In this exercise we examine 6 sheets that contain fluorine. The table reports their in-plane Young's modulus and mean nearest-neighbour distance, each calculated with LDA as implemented in SIESTA.

```
crystal  in-plane Young's modulus (N/m)  mean nearest-neighbour distance (Å)
TlF                                  26                               2.4301
InF                                  21                               2.3133
PbBrF                                53                               2.7049
AgF                                  16                               2.3315
PbIF                                 50                               2.7798
PbClF                                56                               2.6546
```

Among these crystals, PbIF has the largest mean nearest-neighbour distance and InF the smallest. A general tendency may be observed here: the higher the in-plane Young's modulus, the larger, as a rule, the mean nearest-neighbour distance. Consider, as a counterexample, PbClF and PbIF. The in-plane Young's modulus is 56 N/m for PbClF and 50 N/m for PbIF, whereas the mean nearest-neighbour distance is 2.6546 Å and 2.7798 Å, so the mean nearest-neighbour distance of PbClF is smaller despite its higher in-plane Young's modulus.